Here are the maximum atomic spin moment and formation energy I got for 7 crystals that contain selenium. All values were calculated in VASP with PBEsol.

```
crystal            structure  max. spin moment of an atom (μB)  formation energy (eV/atom)
CrCdSeS                  R3m                               3.2                       -0.39
Fe3Ag3Se4                 Cm                               2.9                        0.08
MnAg2GeSe4             I-42m                               4.1                       -0.06
Fe2TeSe                 Pmmn                               1.6                       -0.06
PrCrSe3     cubic perovskite                               2.7                       -0.85
MoSeO4                  Cmmm                               0.9                       -1.16
TaMnSe2O2               Cmmm                               3.5                       -1.32
```

In terms of maximum atomic spin moment, MnAg2GeSe4 was at the top with 4.1 μB and MoSeO4 at the bottom with 0.9 μB. There was no clear trend between the formation energy and the maximum atomic spin moment in this set.